Mean nearest-neighbour distance and band gap across a set of films with (010) faces

For 9 films with (010) faces, we calculated the mean nearest-neighbour distance and band gap with r2SCAN, running GPAW. Here is what came out.

```
crystal,crystal structure,film,mean nearest-neighbour distance (Å),band gap (eV)
CaF2(010),Pmc2_1,16.7 Å,2.2479,6.5
AlGa4As5(010),Cm,4.0 Å,2.3937,2.0
Ga3As2P(010),Imm2,17.8 Å,2.3974,1.2
GeSnTe2(010),Cm,8.6 Å,2.8199,0.9
AlGa2As3(010),Imm2,6.0 Å,2.4423,0.6
RuAs4(010),P2_1/c,10.2 Å,2.4214,0.2
TeS(010),–,"9 Å, S at the surface",2.5064,0.0
MoSiGe(010),Fdd2,6.6 Å,2.5221,0.0
Mo2Si3Ge(010),Amm2,6.8 Å,2.5560,0.0
```

Where the mean nearest-neighbour distance is larger, the band gap is usually smaller. A case that breaks the pattern is GeSnTe2(010) next to TeS(010). Its mean nearest-neighbour distance is larger, 2.8199 Å compared with 2.5064 Å, and still its band gap is larger, 0.9 eV compared with 0.0 eV.